**Crystals of space group Cm: Young's modulus, volume per atom and bulk modulus**

Let's start with the table. It has 10 crystals of space group Cm, and the Young's modulus, volume per atom and bulk modulus for each come from calculations with MACE-MPA-0 in MACE.

| crystal | Young's modulus (GPa) | volume per atom (Å³) | bulk modulus (GPa) |
|---|---|---|---|
| Ga5As3P2 | 99.33 | 22.47 | 72.63 |
| ZnCdSn2O6 | 137.23 | 13.58 | 99.54 |
| Si5GeSnC3 | 117.40 | 14.71 | 115.29 |
| Zr2HfSi2GeN8 | 183.38 | 12.00 | 133.01 |
| Pd3PtSi2Ge2 | 134.87 | 15.67 | 135.11 |
| Zr3Ti3MoN7 | 282.32 | 10.90 | 249.83 |
| Hf2Ti2NbN5 | 303.73 | 10.79 | 261.19 |
| HfTi2Nb3C3N3 | 380.37 | 10.88 | 267.27 |
| ZrNb2WN4 | 313.66 | 11.13 | 294.23 |
| Hf2Ta3MoC6 | 545.75 | 11.48 | 337.25 |

There's a tendency here. Where the Young's modulus is higher, the bulk modulus is usually higher as well. Against the trend, ZnCdSn2O6 has a higher Young's modulus than Si5GeSnC3, 137.23 GPa against 117.40 GPa, and a bulk modulus that is lower, 99.54 GPa against 115.29 GPa. Take the 3 crystals that contain niobium. Their mean bulk modulus is 274.23 GPa. For the remaining crystals it's 163.24 GPa. Among these crystals, Hf2Ta3MoC6 has the highest bulk modulus, 337.25 GPa, while Ga5As3P2 has the lowest, 72.63 GPa.